**Crystals of space group Imm2 that contain nitrogen: minimum optical phonon frequency, shear modulus and band gap**

I ran PBEsol calculations in VASP on 8 crystals of space group Imm2 that contain nitrogen to get their minimum optical phonon frequency, shear modulus and band gap. The table gives the results.

```
crystal	min. optical phonon at Γ (cm⁻¹)	shear modulus (GPa)	band gap (eV)
In5P3N2	51.38	36.69	0.0
Ga3AsPN	72.08	53.79	0.0
AlIn2AsN2	99.62	47.20	0.0
Al2GaP2N	105.11	55.44	0.8
Ga2InN3	125.92	83.99	0.7
Al3P2N	136.34	57.15	0.2
VMoN2	272.50	244.15	0.0
TaVN2	285.78	252.61	0.0
```

On the whole, the minimum optical phonon frequency is higher where the shear modulus is higher. An exception I find is Ga3AsPN, whose shear modulus (53.79 GPa) is higher than that of AlIn2AsN2 (47.20 GPa) while its minimum optical phonon frequency (72.08 cm⁻¹) is lower than that of AlIn2AsN2 (99.62 cm⁻¹). Of all entries, TaVN2 comes out with the highest shear modulus (252.61 GPa), while In5P3N2 has the lowest (36.69 GPa). For the 4 entries that contain phosphorus, the mean shear modulus comes to 50.77 GPa, compared with 156.99 GPa for all others. Keep in mind that calculations of this kind do not establish that the crystals can be made. Some exist only on paper.